# Minimum direct gaps for a set of crystals of space group C2/m that contain sulfur

The following 6 crystals of space group C2/m that contain sulfur are listed with their minimum direct gaps, as calculated with HSE06+D3(BJ) in the program VASP. The crystal structures had been relaxed with r2SCAN+D3(BJ) before these calculations. Mean atomic masses are given for reference. They follow from the chemical formulas and are not results of the calculations.

| crystal | mean atomic mass (u) | minimum direct gap (eV) |
|---|---|---|
| ZrSn2Se2S4 | 68.3 | 1.244 |
| Sb2AsS2 | 76.5 | 0.810 |
| TiSn2Se2S4 | 63.5 | 0.937 |
| PtSn2Se2S4 | 79.9 | 1.914 |
| W2TeS3 | 98.6 | 1.831 |
| HfSn2Se2S4 | 78.0 | 1.392 |

Crystals with a higher mean atomic mass tend to have a larger minimum direct gap as well. Sb2AsS2 and ZrSn2Se2S4 go against this tendency. The mean atomic mass of Sb2AsS2 is higher (76.5 u against 68.3 u), while its minimum direct gap is smaller: 0.810 eV against 1.244 eV. Along TiSn2Se2S4 0.937 eV, ZrSn2Se2S4 1.244 eV, HfSn2Se2S4 1.392 eV, one element changes down a single group, and each step brings a larger value of the minimum direct gap. Of the crystals in the table, PtSn2Se2S4 has the largest minimum direct gap at 1.914 eV, and Sb2AsS2 has the smallest, at 0.810 eV.